**Crystals of space group R3m: elastic constant C12, elastic constant C11, elastic constant C13 and density**

Listed below are 10 crystals of space group R3m together with their elastic constant C12, elastic constant C11, elastic constant C13 and density, each obtained from a PET-OMat-S+D3(BJ) calculation in UPET 0.3.1.

| crystal | C12 (GPa) | C11 (GPa) | C13 (GPa) | density (g/cm³) |
|---|---|---|---|---|
| Mg2PCl | 46 | 81.3 | 16.0 | 1.976 |
| Mg2AsI | 33 | 58.7 | 8.4 | 3.404 |
| TiSiC2 | 109 | 327.6 | 96.7 | 3.565 |
| Al4GaAs5 | 46 | 133.2 | 37.0 | 4.020 |
| Al6GaSbAs6 | 41 | 122.8 | 35.8 | 4.030 |
| LaNbN2Cl2 | 76 | 99.5 | 21.4 | 4.845 |
| AlGa4Sb5 | 30 | 94.4 | 23.7 | 5.261 |
| GePbAs2 | 10 | 53.9 | 2.8 | 5.915 |
| Sc2GaIn2N5 | 133 | 348.9 | 96.9 | 6.642 |
| Hg2BrN | 53 | 60.1 | 13.5 | 8.512 |

Within this set, knowing the elastic constant C12 of a crystal says little about its density. The density ranges from 1.976 g/cm³ for Mg2PCl up to 8.512 g/cm³ for Hg2BrN. Averaged over the 3 crystals that contain nitrogen, the density is 6.666 g/cm³. For the remaining crystals the average is 4.024 g/cm³.